**Work function and energy above the bulk of single layers**

The work function and energy above the bulk of 9 single layers in this table come from PBE+D3(BJ) calculations in GPAW 26.7.0.

```
crystal   work function (eV)  energy above the bulk (J/m²)
ZrSnTe4                  5.1                          0.45
NbBiCl                   3.8                          0.47
HfTiSe3S                 5.3                          0.47
NbO2                     7.0                          0.49
Ta2SnSe6                 5.1                          0.52
TaGaTe4                  4.8                          0.53
AgF2                     7.1                          0.53
TiMoSe4                  5.6                          0.57
Zr3TaTe8                 4.7                          0.61
```

Of all crystals here, Zr3TaTe8 has the highest energy above the bulk and ZrSnTe4 the lowest. The energy above the bulk does not follow the work function in any clear way here. Among the 3 crystals that contain tantalum, the mean energy above the bulk is 0.55 J/m². Among the others it is 0.50 J/m².